For 8 films that contain indium, we calculated the minimum direct gap and electron affinity with PBE+D3, using GPAW 26.7.0, and collect the results here. Prior to these calculations, each structure was relaxed using PBEsol.

| crystal | crystal structure | film | minimum direct gap (eV) | electron affinity (eV) |
|---|---|---|---|---|
| AlInSbAs(11-20) | R3m | 4.3 Å | 1.735 | 3.46 |
| GaIn2P3(11-20) | P3m1 | 4.1 Å | 2.096 | 3.51 |
| InAs(110) | zinc blende | 4.3 Å | 1.566 | 3.52 |
| GaInBP3(11-20) | P3m1 | 3.7 Å | 1.650 | 3.85 |
| GaInP2(11-20) | P3m1 | 8.0 Å | 1.837 | 3.73 |
| AlGaInP3(11-20) | P3m1 | 5.9 Å | 0.695 | 4.91 |
| GaInO3(0001) | R-3 | 4.7 Å | 1.387 | 4.00 |
| GaInSbAs(11-20) | P3m1 | 4.3 Å | 1.424 | 3.76 |

Crystals with a larger minimum direct gap tend to have a smaller electron affinity. Compare GaIn2P3(11-20) and AlInSbAs(11-20): GaIn2P3(11-20) has the larger minimum direct gap, 2.096 eV against 1.735 eV, yet its electron affinity of 3.51 eV is larger than the 3.46 eV found for AlInSbAs(11-20).